Below are the minimum optical phonon frequency, density of states near the Fermi level, Fermi velocity and mean nearest-neighbour distance of 19 crystals of two elements, obtained from WC calculations in SIESTA.

```
crystal               min. optical phonon at Γ (cm⁻¹)  DOS within 0.2 eV of the Fermi level (states/eV per atom)  mean Fermi velocity (×10⁵ m/s)  mean nearest-neighbour distance (Å)
LiAl (Fd-3m)                                    279.9                                                       0.18                             5.6                                2.750
PtTe (P4_2/mmc)                                  64.2                                                       0.18                             3.6                                2.614
Zn2Ge (antifluorite)                            164.1                                                       0.19                            10.6                                2.574
CaSi2 (CdI2 type)                               184.9                                                       0.20                             6.6                                2.599
LiIn (Fd-3m)                                    131.2                                                       0.20                             6.5                                2.958
Zn2Si (antifluorite)                            175.6                                                       0.21                            10.4                                2.521
Zn2Sn (antifluorite)                            114.7                                                       0.25                            11.4                                2.743
Zn2Pb (antifluorite)                             70.3                                                       0.27                            10.8                                2.830
Ag3Bi (Cu3Au type)                               75.9                                                       0.29                            11.0                                3.047
LiCd (Fd-3m)                                    131.1                                                       0.32                            10.5                                2.850
ZnNi (P4/mmm)                                   237.4                                                       0.35                             6.3                                2.475
RhSn (NiAs type)                                142.8                                                       0.38                             7.6                                2.689
Al2In (CdI2 type)                                40.6                                                       0.43                            13.2                                2.914
GaFe3 (Cu3Au type)                              187.8                                                       0.44                             2.8                                2.558
AlIn3 (P4/mmm)                                   31.9                                                       0.47                            10.3                                3.133
LaAu (Cmcm)                                      60.1                                                       0.72                             4.4                                3.076
NiRu (P4/mmm)                                   183.1                                                       1.36                             3.8                                2.568
PtRu (P4/mmm)                                   158.1                                                       1.37                             4.7                                2.708
MgRu (P4/mmm)                                   203.4                                                       1.43                             3.6                                2.710
```

The minimum optical phonon frequency broadly decreases as the mean nearest-neighbour distance increases across the table. Compared with Zn2Ge, LiAl has a larger mean nearest-neighbour distance (2.750 Å against 2.574 Å) but a higher minimum optical phonon frequency (279.9 cm⁻¹ against 164.1 cm⁻¹), contrary to the trend.

Moving down the group gives a steady decline in minimum optical phonon frequency: Zn2Si 175.6 cm⁻¹, Zn2Ge 164.1 cm⁻¹, Zn2Sn 114.7 cm⁻¹, Zn2Pb 70.3 cm⁻¹. Among these crystals, the minimum optical phonon frequency is highest for LiAl (279.9 cm⁻¹) and lowest for AlIn3 (31.9 cm⁻¹).